The table lists volume per atom and isotopically pure lattice thermal conductivity at 300 K for 7 crystals of space group P4/mmm. All values were calculated with PBEsol in GPAW.

| crystal | volume per atom (Å³) | lattice thermal conductivity at 300 K, single isotopes (W/(m K)) |
|---|---|---|
| Na4SeS | 24.357 | 3 |
| CaMgS2 | 20.141 | 6 |
| MgZnO2 | 9.554 | 19 |
| Na2BrCl | 24.013 | 2 |
| Rb2PdCl4 | 31.428 | 1 |
| K2PtCl4 | 28.411 | 1 |
| CaHgF4 | 13.817 | 3 |

Compare volume per atom and isotopically pure lattice thermal conductivity at 300 K. In most cases, the crystal with the larger volume per atom has the lower isotopically pure lattice thermal conductivity at 300 K. Compare Na4SeS with Na2BrCl. Na4SeS has the larger volume per atom: 24.357 Å³ against 24.013 Å³. Its isotopically pure lattice thermal conductivity at 300 K is higher, though: 3 W/(m K) against 2 W/(m K). 3 crystals here contain chlorine. Their mean isotopically pure lattice thermal conductivity at 300 K is 1 W/(m K). For the others, it is 8 W/(m K).